The table lists the density and mean nearest-neighbour distance of 9 crystals of two elements. The values were calculated with MACE-MPA-0 in MACE. The mean atomic mass is not a calculated result. It follows from the chemical formula.

```
crystal         mean atomic mass (u)  density (g/cm³)  mean nearest-neighbour distance (Å)
HfCd3 (I4/mmm)                   129           10.091                                3.060
InBi (R-3m)                      162            8.837                                3.500
InSn (P4/mmm)                    117            7.083                                3.317
NbO2 (C2/m)                       42            4.923                                1.952
NaGa3 (Fm-3m)                     58            4.719                                2.982
CO2 (P4_12_12)                    15            3.028                                1.372
Si3C2 (Cm)                        22            2.982                                1.851
MgCl2 (rutile)                    32            2.343                                2.501
LiMg7 (P-6m2)                     22            1.638                                3.141
```

The table shows a tendency. The higher the density, the higher the mean atomic mass, in most cases. Compare CO2 and MgCl2. The density is 3.028 g/cm³ for CO2 and 2.343 g/cm³ for MgCl2. The mean atomic mass is 15 u for CO2 and 32 u for MgCl2. So CO2 has the higher density but the lower mean atomic mass.

Although its atoms are heavier, MgCl2 is less dense than CO2. Its atoms take up more room, 22.50 Å³ per atom against 8.04 Å³. Since density is mean atomic mass over volume per atom, this explains the difference. The density ranges from 1.638 g/cm³ for LiMg7 to 10.091 g/cm³ for HfCd3.